The formation energy and density in this table came from MACE-MPA-0 calculations run in MACE 0.3.16, one for each of the 10 crystals of space group P3m1.

<table>
<tr><th>crystal</th><th>formation energy (eV/atom)</th><th>density (g/cm³)</th></tr>
<tr><td>Cu2Ag2Au3Sn2</td><td>−0.006</td><td>12.014</td></tr>
<tr><td>LaLuO3</td><td>−3.616</td><td>8.190</td></tr>
<tr><td>Mg2ZnCdAgAu</td><td>−0.223</td><td>7.811</td></tr>
<tr><td>Cu2TeSe</td><td>−0.090</td><td>6.090</td></tr>
<tr><td>Ge3Sn7Pb2</td><td>0.098</td><td>6.020</td></tr>
<tr><td>Ti2GeSnC2</td><td>0.135</td><td>5.151</td></tr>
<tr><td>Al2BiAs</td><td>−0.127</td><td>5.023</td></tr>
<tr><td>YScTi2O6</td><td>−3.145</td><td>4.882</td></tr>
<tr><td>YAl2BN4</td><td>−0.850</td><td>3.791</td></tr>
<tr><td>Al2B4PN5</td><td>−0.681</td><td>3.068</td></tr>
</table>

The formation energies and densities in the table did not line up in any clear way. For density, the range ran from 3.068 g/cm³ for Al2B4PN5 up to 12.014 g/cm³ for Cu2Ag2Au3Sn2.